This page collects calculated volume per atom and band gap for 14 crystals of space group Cmmm that contain silicon. The calculations used SCAN in VASP. The column for mean atomic mass comes from the formula alone.

| crystal | mean atomic mass (u) | volume per atom (Å³) | band gap (eV) |
|---|---|---|---|
| Si3SnO8 | 27.6 | 8.77 | 4.28 |
| HfSi2SnO8 | 40.1 | 9.92 | 3.62 |
| Si2GeSnO8 | 31.3 | 9.20 | 3.28 |
| SnSiO4 | 35.1 | 9.83 | 2.95 |
| HfSiO4 | 45.1 | 10.00 | 2.43 |
| TiSiO4 | 23.3 | 9.08 | 1.45 |
| Si2SnPbO8 | 42.5 | 10.30 | 1.38 |
| SiPbO4 | 49.9 | 10.69 | 0.54 |
| VW2MoSi8 | 61.6 | 13.14 | 0.00 |
| TiW2MoSi8 | 61.3 | 13.46 | 0.00 |
| ZrTaCo4Si4 | 62.0 | 12.69 | 0.00 |
| CoNi2RuSi8 | 41.8 | 13.16 | 0.00 |
| TiSi | 38.0 | 14.57 | 0.00 |
| NbW2MoSi8 | 65.1 | 13.59 | 0.00 |

The volume per atom ranges from 8.77 Å³ for Si3SnO8 to 14.57 Å³ for TiSi. On the whole, the volume per atom is smaller in crystals whose band gap is larger.

The tendency does not hold for HfSi2SnO8 compared with TiSiO4. HfSi2SnO8 has the larger band gap, 3.62 eV against 1.45 eV. Its volume per atom of 9.92 Å³ is still larger than the 9.08 Å³ of TiSiO4. The 8 crystals that contain oxygen have a mean volume per atom of 9.72 Å³. The others average 13.44 Å³.